Computed substitution energy, distance to the site's neighbours and maximum gap near the Fermi level for point defects in crystals that contain silicon

The values in this table come from r2SCAN calculations in VASP and cover the substitution energy, distance to the site's neighbours and maximum gap near the Fermi level of 8 point defects in crystals that contain silicon.

| crystal | crystal structure | defect | substitution energy (eV) | mean distance to neighbours (Å) | max. gap near the Fermi level (eV) |
|---|---|---|---|---|---|
| Si7Sn | I-42m | As-doped, cell of 32 atoms | 0.1 | 2.46 | 0.3 |
| Mg8SiGe3 | Pm-3m | Sb-doped, cell of 24 atoms | 0.2 | 2.91 | 0.3 |
| Si13Ge3 | Cm | Ga-doped, cell of 32 atoms | 0.5 | 2.41 | 0.5 |
| Si3Ge3N8 | R3 | Ga-doped, cell of 28 atoms | 0.8 | 1.89 | 3.4 |
| ZnCuAgSiTe4 | I-4 | B-doped, cell of 32 atoms | 1.2 | 2.33 | 0.5 |
| Si4Ge | Cm | Mg-doped, cell of 30 atoms | 2.3 | 2.57 | 0.5 |
| Si5SnC6 | R3 | P-doped, cell of 48 atoms | 2.6 | 2.20 | 2.6 |
| SiC | zinc blende | Cd-doped, cell of 54 atoms | 6.1 | 2.16 | 0.8 |

In general, the substitution energy rises with the maximum gap near the Fermi level, although not in every case. Ga-doped Si3Ge3N8 departs from this tendency: its maximum gap near the Fermi level is larger than that of Mg-doped Si4Ge (3.4 eV against 0.5 eV), yet its substitution energy is lower (0.8 eV against 2.3 eV).